Crystals that contain iridium: calculated effective hole mass and maximum zone-centre phonon frequency without LO shift

The effective hole mass and maximum zone-centre phonon frequency without LO shift shown here for 9 crystals that contain iridium were not measured but calculated, with r2SCAN as implemented in VASP.

| crystal | structure | hole mass (mₑ) | max. phonon at Γ, no LO shift (cm⁻¹) |
|---|---|---|---|
| KIrS2 | P-3m1 | 0.96 | 347.22 |
| MgTiGaIr | F-43m | 0.68 | 340.88 |
| MgZrAlIr | F-43m | 0.60 | 338.38 |
| TiIrSb | half-Heusler | 0.54 | 231.34 |
| MgZrInIr | F-43m | 0.54 | 293.23 |
| SrTiGaIr | F-43m | 0.48 | 216.97 |
| MgZrTlIr | F-43m | 0.47 | 278.22 |
| ZrIrSb | half-Heusler | 0.34 | 203.33 |
| HfIrSb | half-Heusler | 0.29 | 176.98 |

The effective hole mass ranged from 0.29 mₑ for HfIrSb to 0.96 mₑ for KIrS2. The maximum zone-centre phonon frequency without LO shift and the effective hole mass tended to rise together: where the maximum zone-centre phonon frequency without LO shift was higher, the effective hole mass was usually larger as well. A comparison of MgZrTlIr and TiIrSb gave a contrary result: MgZrTlIr had a higher maximum zone-centre phonon frequency without LO shift (278.22 cm⁻¹, against 231.34 cm⁻¹ for TiIrSb), but its effective hole mass was smaller (0.47 mₑ, against 0.54 mₑ). For KIrS2 and MgTiGaIr, the maximum zone-centre phonon frequency without LO shift nearly coincided (347.22 cm⁻¹ against 340.88 cm⁻¹), but the effective hole mass did not (0.96 mₑ against 0.68 mₑ).